Results for crystals of space group C2, formation energy and band gap

Below are formation energy and band gap for 13 crystals of space group C2. Every value comes from r2SCAN calculations done in GPAW. These calculations do not show whether all of these crystals can be made. Some exist only on paper.

| crystal | formation energy (eV/atom) | band gap (eV) |
|---|---|---|
| Cd4Ge3SnAs8 | −0.163 | 0.0 |
| Cu4SiSn3P8 | −0.076 | 0.0 |
| Zn2Cu2SiSn3P8 | −0.174 | 0.0 |
| Ti2Ta2NbVSi12 | −0.490 | 0.0 |
| Cd2SeS | −0.783 | 1.2 |
| Ge7Pb5 | 0.256 | 0.0 |
| ZrTi2NbSi6Ge2 | −0.476 | 0.0 |
| ScAlCdTe2S2 | −1.070 | 2.0 |
| SiGeSe2S2 | −0.496 | 2.1 |
| Mg10InTl | −0.041 | 0.0 |
| Al3GaRu2 | −0.694 | 0.2 |
| CsRbPdBr3Cl3 | −1.362 | 0.8 |
| Al5BO | −0.433 | 0.0 |

Ge7Pb5 has the highest formation energy of the set, 0.256 eV/atom, while the lowest formation energy is that of CsRbPdBr3Cl3, −1.362 eV/atom. As a rule, though with exceptions, the band gap is smaller in crystals whose formation energy is higher. An exception is SiGeSe2S2 against CsRbPdBr3Cl3. Its formation energy is higher (−0.496 eV/atom against −1.362 eV/atom), yet its band gap is larger (2.1 eV against 0.8 eV). The 3 crystals that contain tin have a mean formation energy of −0.138 eV/atom, against −0.559 eV/atom for the rest. Similar formation energy does not mean similar band gap here. Ti2Ta2NbVSi12 (−0.490 eV/atom) and SiGeSe2S2 (−0.496 eV/atom) reach 0.0 eV and 2.1 eV respectively.